For 20 crystals of space group Cm, we report the minimum direct gaps as obtained from calculations with HSE06@PBE, run in GPAW. The geometries come from an earlier relaxation with PBEsol and were kept as they were for the present calculations. The column with the mean atomic mass is taken from the formula of each crystal rather than from the calculations.

```
crystal       mean atomic mass (u)  minimum direct gap (eV)
AlGa3AsP3                    50.50                     2.35
Pt4Se3S5                     98.13                     1.51
K2IBrO6                      38.10                     3.41
B3PN2                        15.24                     2.57
AlGa4InAs2P4                 57.87                     2.05
Si7Ge4Sn                     50.49                     0.80
Si3Ge3Sn2                    67.45                     0.70
MgGe2SnN4                    43.04                     2.16
Ga3SbAsP                     72.80                     1.12
Cd5SeS4                      76.93                     1.80
Ga3AlN4                      36.52                     3.73
Al3Ga3InN7                   35.93                     3.01
Al2GaN3                      27.62                     4.66
Ga3In2As3P2                  72.55                     1.22
MgPb4SeS4                   106.03                     1.31
AlGaB2N4                     21.79                     5.41
Tl3AsSe2S                   125.44                     0.78
Zn2SeS                       60.45                     2.78
AlInP2                       50.94                     2.38
HfGeSn2N4                    68.07                     2.13
```

As a rule, though not without exceptions, the crystals whose mean atomic mass is higher are those whose minimum direct gap is smaller. An example that runs the other way is HfGeSn2N4, whose mean atomic mass of 68.07 u is higher than the 50.49 u of Si7Ge4Sn, while its minimum direct gap, 2.13 eV, is larger than the 0.80 eV found for Si7Ge4Sn. The crystals Pt4Se3S5 and Si3Ge3Sn2 likewise depart from the tendency. Although Pt4Se3S5 has the higher mean atomic mass of the two, 98.13 u against 67.45 u for Si3Ge3Sn2, it shows the larger minimum direct gap, 1.51 eV against 0.70 eV. Splitting the table into the 7 crystals that contain nitrogen and all others gives mean minimum direct gaps of 3.38 eV and 1.71 eV, respectively. The minimum direct gap is largest for AlGaB2N4, with 5.41 eV, and smallest for Si3Ge3Sn2, with 0.70 eV.